For 11 crystals that contain sulfur, the minimum direct gaps were calculated with HSE06@PBE, using GPAW. The results are gathered in the table below. These calculations start from structures that had been relaxed with r2SCAN+D3(BJ), not with the method used for the values themselves. The column with the mean atomic mass is not calculated. Its values follow from the formula of each crystal.

| crystal | minimum direct gap (eV) | mean atomic mass (u) |
|---|---|---|
| ZnGa2S4 (I-42m) | 3.14 | 47.6 |
| Hg4TeSO8 (P2) | 2.59 | 77.9 |
| W2MoSe2S4 (Cm) | 1.91 | 83.3 |
| Al8Te4Se3S (P3m1) | 1.84 | 62.2 |
| WMo3Se2S6 (Pmm2) | 1.77 | 68.5 |
| W4Se5S3 (P3m1) | 1.41 | 102.2 |
| WS3 (P4/ncc) | 1.40 | 70.0 |
| ZrPtSe2S2 (Pm) | 1.36 | 84.7 |
| In2SeS (P6_3mc) | 1.31 | 85.2 |
| W4TeSe4S3 (P3m1) | 1.15 | 106.3 |
| In8Te2Se3S3 (Cm) | 1.00 | 94.2 |

If we compare the mean atomic mass with the minimum direct gap, we see a general tendency for a higher mean atomic mass to come with a smaller minimum direct gap. The tendency is not without exceptions. Compare Hg4TeSO8 with Al8Te4Se3S: the mean atomic mass of Hg4TeSO8, 77.9 u, is higher than the 62.2 u of Al8Te4Se3S, and yet the minimum direct gap of Hg4TeSO8, 2.59 eV, is larger than that of Al8Te4Se3S, 1.84 eV. Among the crystals, 8 contain selenium. Their mean minimum direct gap is 1.47 eV, against 2.38 eV for the other crystals. Of all the crystals listed, ZnGa2S4 has the largest minimum direct gap, at 3.14 eV. The smallest minimum direct gap belongs to In8Te2Se3S3, at 1.00 eV.